The table below lists the maximum shift of a host atom, defect formation energy and outward shift of the neighbours of 17 aluminium vacancies, as calculated with PET-OMat-S in UPET.

| crystal | crystal structure | defect | max. shift of a host atom (Å) | defect formation energy (eV) | mean outward shift of neighbours (Å) |
|---|---|---|---|---|---|
| Ti4Al3Ga | Cmmm | Al vacancy (next to 2 Al, 2 Ga and 8 Ti), cell of 31 atoms | 0.022 | 2.4 | −0.01 |
| YAl3 | P6_3/mmc | Al vacancy, cell of 23 atoms | 0.039 | 1.3 | −0.01 |
| Zr4Al2CN | P-3m1 | Al vacancy, cell of 31 atoms | 0.059 | 2.4 | −0.01 |
| AlCoNi | P3m1 | Al vacancy, cell of 26 atoms | 0.069 | 1.4 | −0.03 |
| Al2SbAs | P-4m2 | Al vacancy (next to 4 As), cell of 31 atoms | 0.121 | 3.6 | −0.10 |
| Al6GaP7 | Cm | Al vacancy (site 5 of 6), cell of 41 atoms | 0.128 | 5.2 | −0.10 |
| Al5CuS8 | F-43m | Al vacancy (6-fold site), cell of 27 atoms | 0.141 | 4.9 | 0.03 |
| TiAl3 | Cmmm | Al vacancy (next to 10 Al and 2 Ti), cell of 35 atoms | 0.157 | 0.5 | −0.04 |
| Al2O3 | R-3c | Al vacancy, cell of 39 atoms | 0.195 | 11.6 | 0.16 |
| GaAlAs2 | P3m1 | Al vacancy (site 2 of 3), cell of 35 atoms | 0.204 | 3.6 | −0.16 |
| Al5Mo | R-3c | Al vacancy (next to 10 Al and 2 Mo), cell of 35 atoms | 0.216 | 0.9 | −0.06 |
| Al5Ni2 | C2/m | Al vacancy (next to 10 Al and 2 Ni), cell of 27 atoms | 0.220 | 0.4 | −0.07 |
| AlSb | I-4m2 | Al vacancy, +1.6% biaxial strain in the (001) plane, cell of 53 atoms | 0.242 | 2.4 | −0.24 |
| Al2GaAs3 | P3m1 | Al vacancy (site 2 of 2), cell of 23 atoms | 0.282 | 3.7 | −0.09 |
| AlCoAg | I4mm | Al vacancy, cell of 26 atoms | 0.378 | 2.2 | −0.36 |
| Al3InN4 | Cm | Al vacancy (site 2 of 3), cell of 31 atoms | 0.383 | 8.4 | 0.29 |
| Al2Ga3InSb6 | P3m1 | Al vacancy (site 1 of 2), cell of 35 atoms | 0.419 | 2.2 | −0.23 |

The outward shift of the neighbours and the defect formation energy of these crystals do not appear to be related in any clear way.